Calculated surface energy and density of states near the Fermi level of films that contain nickel

The following table gives surface energy and density of states near the Fermi level for 14 films that contain nickel. Each value is a calculated one. The method is WC, and the program is SIESTA 5.4.2.

| crystal | crystal structure | film | surface energy (J/m²) | DOS within 0.2 eV of the Fermi level (states/eV per atom) |
|---|---|---|---|---|
| Al2NiAg(11-20) | R-3m | 8.4 Å | 1.531 | 0.5 |
| Al2CoNi(100) | P2_1 | 13.7 Å | 2.150 | 0.7 |
| NiCu(110) | P4/mmm | 10.5 Å | 2.521 | 1.7 |
| CoNi2(0001) | P-3m1 | 6.0 Å | 2.441 | 1.4 |
| NiRu(11-20) | R-3m | 6.6 Å | 3.099 | 1.7 |
| ZnNi(110) | P4/mmm | 9.6 Å | 2.283 | 0.5 |
| NiSi2P3(100) | Imm2 | 5.2 Å | 1.093 | 0.6 |
| NiTe(10-10) | NiAs type | 6.9 Å | 0.730 | 0.6 |
| FeNi(110) | P4/mmm | 5.2 Å | 3.066 | 1.0 |
| VNi2(001) | Immm | 11.3 Å | 3.405 | 1.2 |
| NiPtSi2(100) | Pmn2_1 | 8.8 Å | 1.979 | 0.4 |
| Fe3Ni2(10-11) | R-3m | 9.9 Å | 3.033 | 1.2 |
| CoNiSi2(010) | Pmn2_1 | 5.1 Å | 2.933 | 1.0 |
| KNi2Se2(100) | I4/mmm | 3.9 Å | 0.493 | 0.9 |

The surface energy of NiRu(11-20) (3.099 J/m²) is close to that of FeNi(110) (3.066 J/m²). The density of states near the Fermi level is not. It is 1.7 states/eV per atom for NiRu(11-20) and 1.0 states/eV per atom for FeNi(110). The density of states near the Fermi level tends to follow the surface energy. When the surface energy is higher, the density of states near the Fermi level is mostly higher. ZnNi(110) and KNi2Se2(100) go against this trend. ZnNi(110) has the higher surface energy of the two, 2.283 J/m² against 0.493 J/m². Yet its density of states near the Fermi level is lower: 0.5 states/eV per atom against 0.9 states/eV per atom.